## Calculated substitution energy, distance to the site's neighbours and change in volume per atom: boron-doped crystals

Here 16 boron-doped crystals are listed with substitution energy, distance to the site's neighbours and change in volume per atom. These values were calculated in MACE with MACE-MPA-0.

<table>
<tr><th>crystal</th><th>crystal structure</th><th>defect</th><th>substitution energy (eV)</th><th>mean distance to neighbours (Å)</th><th>change in volume (%)</th></tr>
<tr><td>Al5Ag</td><td>P2/m</td><td>B-doped, cell of 36 atoms</td><td>1.6</td><td>2.8474</td><td>-0.666</td></tr>
<tr><td>Ru4Si3Ge</td><td>R3</td><td>B-doped, cell of 32 atoms</td><td>1.8</td><td>2.6972</td><td>-1.061</td></tr>
<tr><td>Hf5C2N3</td><td>C2/m</td><td>B-doped, cell of 30 atoms</td><td>2.8</td><td>2.3125</td><td>1.220</td></tr>
<tr><td>Ta4NbC5</td><td>C2/m</td><td>B-doped, cell of 30 atoms</td><td>-0.3</td><td>2.2570</td><td>0.505</td></tr>
<tr><td>TiTaC2</td><td>R-3m</td><td>B-doped, cell of 28 atoms</td><td>0.6</td><td>2.2435</td><td>0.849</td></tr>
<tr><td>HfN</td><td>zinc blende</td><td>B-doped, cell of 32 atoms</td><td>2.9</td><td>2.2181</td><td>2.167</td></tr>
<tr><td>SnC</td><td>P6_3mc</td><td>B-doped, cell of 48 atoms</td><td>-0.6</td><td>2.1951</td><td>0.184</td></tr>
<tr><td>Si5Ge6Sn</td><td>Pm</td><td>B-doped, cell of 24 atoms</td><td>1.3</td><td>2.1770</td><td>-3.158</td></tr>
<tr><td>Ti8CN3</td><td>P-4m2</td><td>B-doped, cell of 24 atoms</td><td>3.1</td><td>2.1470</td><td>1.303</td></tr>
<tr><td>Si7Ge</td><td>R3m</td><td>B-doped, cell of 32 atoms</td><td>0.9</td><td>2.1228</td><td>-2.748</td></tr>
<tr><td>Ga2CuSiN4</td><td>P-6m2</td><td>B-doped, cell of 32 atoms</td><td>3.3</td><td>2.0277</td><td>-0.191</td></tr>
<tr><td>Si3C</td><td>P3m1</td><td>B-doped, cell of 36 atoms</td><td>-0.4</td><td>1.9921</td><td>0.342</td></tr>
<tr><td>MoSi3C4</td><td>P3m1</td><td>B-doped, cell of 32 atoms</td><td>2.0</td><td>1.9357</td><td>1.127</td></tr>
<tr><td>GaInN2</td><td>P3m1</td><td>B-doped, cell of 36 atoms</td><td>1.5</td><td>1.7016</td><td>-3.407</td></tr>
<tr><td>CaCN2</td><td>R-3m</td><td>B-doped, cell of 32 atoms</td><td>-0.1</td><td>1.3421</td><td>0.257</td></tr>
<tr><td>CaN2</td><td>I4/mmm</td><td>B-doped, cell of 24 atoms</td><td>0.3</td><td>1.3064</td><td>2.226</td></tr>
</table>

Across this table, knowing the substitution energy of a crystal says little about its distance to the site's neighbours. In the table, 7 crystals contain nitrogen. Their mean distance to the site's neighbours is 1.8651 Å, against 2.2742 Å for the rest.